**Computed minimum optical phonon frequency, maximum zone-centre phonon frequency without LO shift and mean nearest-neighbour distance of crystals that contain sodium**

This table gives the minimum optical phonon frequency, maximum zone-centre phonon frequency without LO shift and mean nearest-neighbour distance of 14 crystals that contain sodium. The values are results of calculations with PET-OMat-S in UPET 0.3.1.

```
crystal      structure  min. optical phonon at Γ (cm⁻¹)  max. phonon at Γ, no LO shift (cm⁻¹)  mean nearest-neighbour distance (Å)
Na3PO4           I-42m                           129.46                                954.26                               1.8486
NaIrS2           P-3m1                           109.61                                342.24                               2.5387
Na2MnCoAs2       P-4m2                           107.90                                263.18                               2.6033
Na2Al2SiSn        P4mm                            74.94                                322.59                               2.8299
NaSmS2          P4/mmm                            68.11                                260.16                               2.7685
Na4Zn2CS2       P4/mmm                            50.26                                334.37                               2.5704
NaAg3Cl4         P-43m                            23.51                                192.36                               2.6303
NaLiIn2Se4      C222_1                            19.79                                307.63                               2.6311
NaLiTe2       P6_3/mmc                           −29.66                                180.41                               2.9841
Na2MoBr3Cl3        R3m                           −52.73                                307.63                               2.5637
Na2PdI6         I4/mmm                           −64.02                                207.63                               2.9655
NaInB2C2         P-3m1                           −66.48                                887.46                               2.0063
Na2PtGeO4        P-3m1                           −97.68                                490.14                               2.1393
Na4CrPtF12        R-3m                          −128.51                                668.48                               2.0757
```

Crystals with a larger mean nearest-neighbour distance tend to have a lower maximum zone-centre phonon frequency without LO shift. The rule is not strict. Not every pair follows this. Na2Al2SiSn has a mean nearest-neighbour distance of 2.8299 Å, and Na2MnCoAs2 one of 2.6033 Å. The maximum zone-centre phonon frequency without LO shift of Na2Al2SiSn is higher, however, at 322.59 cm⁻¹ compared with 263.18 cm⁻¹. Of all entries, NaLiTe2 has the largest mean nearest-neighbour distance (2.9841 Å). At the other end stands Na3PO4, with 1.8486 Å. Negative values in this phonon table should be read as imaginary frequencies. Where such a frequency appears, the structure is not stable in the form given.